The table summarizes the interlayer binding energy and layer spacing computed for 9 sheets that contain tellurium, using the rev-vdW-DF2 method as implemented in Quantum ESPRESSO 7.5.

```json
[
  {"crystal": "CoTe2", "form": "turned 180°, Te over Co", "binding energy of the two layers (J/m²)": 0.573, "layer spacing (Å)": 5.8209},
  {"crystal": "PtTe", "form": "parallel, Te over Pt", "binding energy of the two layers (J/m²)": 0.463, "layer spacing (Å)": 7.2144},
  {"crystal": "SnTeS", "form": "parallel, Te over Te", "binding energy of the two layers (J/m²)": 0.314, "layer spacing (Å)": 6.3286},
  {"crystal": "MoTeSe", "form": "turned 180°, Te over a hollow", "binding energy of the two layers (J/m²)": 0.309, "layer spacing (Å)": 6.9249},
  {"crystal": "GeBi2Te4", "form": "parallel, Te over Bi", "binding energy of the two layers (J/m²)": 0.294, "layer spacing (Å)": 14.1549},
  {"crystal": "MoTe2", "form": "turned 180°, Te over a hollow", "binding energy of the two layers (J/m²)": 0.289, "layer spacing (Å)": 7.2663},
  {"crystal": "PbBi2Te4", "form": "parallel, Te over Bi", "binding energy of the two layers (J/m²)": 0.280, "layer spacing (Å)": 14.5276},
  {"crystal": "GaInTe2", "form": "turned 180°, Te over In", "binding energy of the two layers (J/m²)": 0.240, "layer spacing (Å)": 8.7387},
  {"crystal": "WTe2", "form": "parallel, Te over Te", "binding energy of the two layers (J/m²)": 0.207, "layer spacing (Å)": 7.8652}
]
```

In most cases, the interlayer binding energy is lower where the layer spacing is larger. This tendency is not followed by GeBi2Te4 and WTe2. Although the layer spacing of GeBi2Te4 is larger (14.1549 Å against 7.8652 Å), its interlayer binding energy of 0.294 J/m² is higher than the 0.207 J/m² of WTe2. PtTe and MoTe2 have nearly the same layer spacing (7.2144 Å and 7.2663 Å) but clearly different interlayer binding energies (0.463 J/m² and 0.289 J/m²).